### Debye temperature and shear modulus in a set of crystals that contain nickel

The Debye temperature and shear modulus tabulated here were calculated for 11 crystals that contain nickel. The calculations used MEAM and were run in LAMMPS 22 Jul 2025.

```
crystal	structure	elastic Debye temperature (K)	shear modulus (GPa)
MnFe3Ni12	P4/mmm	476	88.08
FeCo8Ni3	P-31m	468	86.08
MnFeCoNi5	Pmm2	458	81.08
MnCo3Ni	R3m	443	75.87
Mn3Co2Ni7	Pmmm	435	72.92
Ni5Pd	P2/m	429	80.92
MnFeCoNi2	Pc	426	68.78
Mn5Fe4Co6Ni	Fmmm	409	62.55
Ni2Pd	CdI2 type	388	72.11
NiPd	P4mm	355	65.81
NiPd	P4/nmm	354	65.57
```

The highest shear modulus in the table belongs to MnFe3Ni12 (88.08 GPa). The lowest shear modulus belongs to Mn5Fe4Co6Ni (62.55 GPa). There is a general tendency for the Debye temperature to be higher where the shear modulus is higher, although the pattern is not strict. An exception is NiPd (P4mm) compared with Mn5Fe4Co6Ni: although the shear modulus of NiPd (P4mm) is higher (65.81 GPa against 62.55 GPa), its Debye temperature is lower (355 K against 409 K).